The table lists the band gap, Debye temperature, shear modulus and Poisson's ratio of 11 crystals that contain indium, calculated with r2SCAN+D3(BJ)-ATM in the unnamed plane-wave code.

| crystal | structure | band gap (eV) | elastic Debye temperature (K) | shear modulus (GPa) | Poisson's ratio |
|---|---|---|---|---|---|
| InSe | rock salt | 0.0 | 178.05 | 15 | 0.3821 |
| In4Bi3Sb | P-43m | 0.0 | 158.60 | 17 | 0.3111 |
| In2SeS | Pmn2_1 | 1.4 | 211.69 | 20 | 0.2282 |
| In4SbAs3 | P-43m | 0.0 | 229.93 | 26 | 0.2963 |
| InAs | zinc blende | 0.1 | 248.74 | 29 | 0.2910 |
| GaIn3As3P | Amm2 | 0.4 | 281.44 | 34 | 0.2796 |
| InP | zinc blende | 1.1 | 303.75 | 34 | 0.2902 |
| GaIn2N3 | Cm | 0.5 | 443.76 | 70 | 0.3078 |
| AlGaIn4N6 | Cm | 0.8 | 464.04 | 72 | 0.3055 |
| AlIn2N3 | Cm | 1.1 | 485.96 | 74 | 0.3031 |
| AlInO3 | R3c | 3.2 | 643.58 | 110 | 0.2606 |

The shear modulus was highest for AlInO3 (110 GPa) and lowest for InSe (15 GPa). When the crystals were compared pairwise, the one with the higher Debye temperature usually also had the higher shear modulus. An exception was InSe, whose Debye temperature of 178.05 K exceeded the 158.60 K of In4Bi3Sb, while its shear modulus of 15 GPa was lower than the 17 GPa of In4Bi3Sb. Grouping the crystals showed that the 3 that contain aluminium had an average shear modulus of 85 GPa, while the remaining ones had an average of 31 GPa.